### Calculated mean nearest-neighbour distance, net spin moment per atom and surface energy of films with (111) faces that contain cobalt

The table below lists the mean nearest-neighbour distance, net spin moment per atom and surface energy of 7 films with (111) faces that contain cobalt, as calculated with PBEsol in VASP 6.6.1.

| crystal | crystal structure | film | mean nearest-neighbour distance (Å) | net moment per atom (μB) | surface energy (J/m²) |
|---|---|---|---|---|---|
| Co3Mo(111) | Cu3Au type | 8.2 Å | 2.4059 | 0.285 | 2.87 |
| TiCo3(111) | Cu3Au type | 8.2 Å | 2.4518 | 0.729 | 2.61 |
| FeCo3(111) | Cu3Au type | 6.0 Å | 2.4363 | 1.864 | 2.51 |
| Co(111) | fcc | 16.1 Å | 2.4144 | 1.643 | 2.48 |
| Co3Pt(111) | Cu3Au type | 8.3 Å | 2.4557 | 1.435 | 2.20 |
| Co3Au(111) | Cu3Au type | 6.3 Å | 2.4435 | 1.307 | 1.83 |
| CoCu3(111) | Cu3Au type | 8.2 Å | 2.4780 | 0.332 | 1.82 |

As a rule, though not without exceptions, the crystals with the higher surface energy are those with the smaller mean nearest-neighbour distance. This does not hold for TiCo3(111) and Co(111). The surface energy is 2.61 J/m² for TiCo3(111) and 2.48 J/m² for Co(111), whereas the mean nearest-neighbour distance is 2.4518 Å for TiCo3(111) and 2.4144 Å for Co(111), so that the mean nearest-neighbour distance of TiCo3(111) is larger. The mean nearest-neighbour distance ranges from 2.4059 Å for Co3Mo(111) to 2.4780 Å for CoCu3(111).